Listed here are formation energy and mean nearest-neighbour distance for 9 crystals of three elements. The values were obtained from calculations with MACE-MPA-0 in MACE 0.3.16.

\begin{tabular}{lrrr}
\hline
crystal & structure & formation energy (eV/atom) & mean nearest-neighbour distance (Å) \\
\hline
TiMoN2 & P3m1 & -0.971 & 2.1478 \\
Sn3CO8 & P3m1 & -1.123 & 1.6884 \\
ZrSiO4 & P-3m1 & -2.931 & 1.7654 \\
SiSn2C & Cm & 0.328 & 2.1838 \\
Cd4TeS3 & R-3m & -0.436 & 2.7959 \\
LaNi2Si & R-3m & -0.657 & 2.5114 \\
Ni3Cu3Sn2 & Pm & -0.097 & 2.5673 \\
HfSiO4 & P-42\_1m & -3.114 & 1.8432 \\
Mg3ZnO4 & I4/mmm & -2.493 & 2.1227 \\
\hline
\end{tabular}

The mean nearest-neighbour distance ranges from 1.6884 Å for Sn3CO8 to 2.7959 Å for Cd4TeS3. Crystals with a larger mean nearest-neighbour distance mostly have a higher formation energy as well. One exception is given by Cd4TeS3 and SiSn2C, with values of mean nearest-neighbour distance of 2.7959 Å and 2.1838 Å and values of formation energy of -0.436 eV/atom and 0.328 eV/atom. Here the crystal with the larger mean nearest-neighbour distance, Cd4TeS3, has the lower formation energy.